The table below lists the change in volume per atom, substitution energy and distance to the site's neighbours of 8 scandium-doped crystals, all calculated with MACE-MPA-0 in MACE 0.3.16.

```json
[
  {"crystal": "Zr4AlPb", "crystal structure": "P-6m2", "defect": "Sc-doped, cell of 36 atoms", "change in volume (%)": 0.0, "substitution energy (eV)": -0.130, "mean distance to neighbours (Å)": 3.138},
  {"crystal": "HfZn2", "crystal structure": "cubic Laves", "defect": "Sc-doped, cell of 24 atoms", "change in volume (%)": 0.2, "substitution energy (eV)": -0.267, "mean distance to neighbours (Å)": 3.093},
  {"crystal": "SrCd2As2", "crystal structure": "P-3m1", "defect": "Sc-doped, +1.2% biaxial strain in the (0001) plane, cell of 30 atoms", "change in volume (%)": -2.4, "substitution energy (eV)": 1.344, "mean distance to neighbours (Å)": 2.993},
  {"crystal": "InSb", "crystal structure": "zinc blende", "defect": "Sc-doped, cell of 32 atoms", "change in volume (%)": 0.2, "substitution energy (eV)": -0.347, "mean distance to neighbours (Å)": 2.829},
  {"crystal": "Zr3CN2", "crystal structure": "P-3m1", "defect": "Sc-doped, cell of 24 atoms", "change in volume (%)": -0.5, "substitution energy (eV)": -0.604, "mean distance to neighbours (Å)": 2.284},
  {"crystal": "ZrNbO4", "crystal structure": "P-4m2", "defect": "Sc-doped, −2.4% biaxial strain in the (001) plane, cell of 24 atoms", "change in volume (%)": -0.3, "substitution energy (eV)": -4.798, "mean distance to neighbours (Å)": 2.228},
  {"crystal": "CaH2", "crystal structure": "Pnma", "defect": "Sc-doped, cell of 24 atoms", "change in volume (%)": -3.8, "substitution energy (eV)": 0.588, "mean distance to neighbours (Å)": 2.202},
  {"crystal": "Zr3HfO8", "crystal structure": "Amm2", "defect": "Sc-doped, cell of 24 atoms", "change in volume (%)": 2.7, "substitution energy (eV)": 1.635, "mean distance to neighbours (Å)": 2.117}
]
```

Whatever the change in volume per atom, the substitution energy seems to go its own way in this table. Split the table in two. The 4 crystals that contain zirconium average 0.5 % in change in volume per atom, the others −1.4 %. No crystal in the table exceeds the change in volume per atom of Sc-doped Zr3HfO8, at 2.7 %, and none falls below that of Sc-doped CaH2, at −3.8 %.